Results for crystals of space group P3m1: effective hole mass and effective electron mass

The values in this table come from PBE+D3(BJ) calculations in GPAW and cover the effective hole mass and effective electron mass of 10 crystals of space group P3m1. Before these calculations, we relax all crystal structures with PBEsol.

| crystal | hole mass (mₑ) | electron mass (mₑ) |
|---|---|---|
| Al5GaN6 | 0.8 | 0.296 |
| Zn6BeHgS8 | 0.8 | 0.220 |
| MgZnAsF | 0.6 | 0.228 |
| MgZn2CdS4 | 0.5 | 0.185 |
| InAlN2 | 0.4 | 0.151 |
| Be2Cd2TeSe3 | 0.3 | 0.135 |
| AlGaInP3 | 0.3 | 0.135 |
| Zn2Cd2TeSe3 | 0.2 | 0.079 |
| Zn3CdTe3Se | 0.2 | 0.086 |
| ZnCd3Se4 | 0.2 | 0.072 |

- In general, the effective hole mass rises with the effective electron mass, although not in every case.
- Counter to this tendency, the effective hole mass of MgZnAsF (0.6 mₑ) is smaller than that of Zn6BeHgS8 (0.8 mₑ), even though the effective electron mass of MgZnAsF is larger (0.228 mₑ vs 0.220 mₑ).
- Of all entries, Al5GaN6 reaches the largest effective electron mass (0.296 mₑ), while ZnCd3Se4 shows the smallest (0.072 mₑ).